Computed surface energy, minimum direct gap and electron affinity across films that contain indium

Using r2SCAN in VASP 6.6.1, the surface energy, minimum direct gap and electron affinity were calculated for 12 films that contain indium, and the results are tabulated below.

```
crystal,crystal structure,film,surface energy (J/m²),minimum direct gap (eV),electron affinity (eV)
GaIn5N6(10-10),P31m,5.2 Å,1.63,0.471,4.7
AlGa2In2P5(010),Cm,6.0 Å,0.88,1.091,4.8
GaInSbP(11-20),P3m1,8.4 Å,0.23,1.254,3.8
In2AsP(11-20),R3m,8.4 Å,0.62,1.384,3.9
InAlN2(010),Pna2_1,10.0 Å,1.96,1.637,4.0
In2O3(0001),R-3c,4.8 Å,1.40,1.642,4.0
AlGaInAs3(010),Imm2,4.1 Å,0.57,1.708,3.7
InP(11-20),wurtzite,6.3 Å,0.70,1.828,4.1
Al2GaInN4(010),Cm,8.1 Å,1.91,1.893,3.7
Ga2InP3(110),Cmc2_1,7.7 Å,0.71,2.235,3.7
GaInP2(11-20),P3m1,4.0 Å,0.56,2.267,3.7
GaIn4P5(11-20),R3m,4.1 Å,0.58,2.334,3.6
```

Values of electron affinity range from 3.6 eV for GaIn4P5(11-20) to 4.8 eV for AlGa2In2P5(010). As a tendency, a larger minimum direct gap goes with a smaller electron affinity. Compare InP(11-20) with GaInSbP(11-20): the minimum direct gap is 1.828 eV against 1.254 eV, so larger for InP(11-20), while the electron affinity of InP(11-20) is larger, 4.1 eV against 3.8 eV.